For 11 films with (100) faces, the surface energy and mean nearest-neighbour distance were calculated with MACE-MPA-0 using MACE 0.3.16, and the results are given below.

| crystal | crystal structure | film | surface energy (J/m²) | mean nearest-neighbour distance (Å) |
|---|---|---|---|---|
| HfAl3(100) | I4/mmm | 5.9 Å | 1.651 | 2.809 |
| GaIn4Sb5(100) | I-4m2 | 7.0 Å | 0.405 | 2.786 |
| TiGaSb(100) | Fdd2 | 5.3 Å | 0.610 | 2.676 |
| SrSnP(100) | P4/nmm | 10.8 Å | 0.646 | 2.653 |
| Al3NiRu2(100) | Cmmm | 4.1 Å | 2.158 | 2.543 |
| SrBiIO2(100) | Cmcm | 5.9 Å | 0.646 | 2.467 |
| Ga3As2P(100) | I-4m2 | 4.0 Å | 0.556 | 2.382 |
| CoMoSi(100) | Pnma | 12.1 Å | 3.200 | 2.332 |
| Ni2SiGe(100) | Pmn2_1 | 6.7 Å | 1.586 | 2.301 |
| NiB(100) | Cmcm | 4.3 Å | 2.427 | 1.924 |
| TiWO5(100) | Pmn2_1 | 5.7 Å | 0.591 | 1.818 |

The surface energy is highest for CoMoSi(100) (3.200 J/m²) and lowest for GaIn4Sb5(100) (0.405 J/m²). No clear connection between the surface energy and the mean nearest-neighbour distance appears in these data. Averaged over the 3 crystals that contain gallium, the surface energy is 0.524 J/m². For the rest it is 1.613 J/m².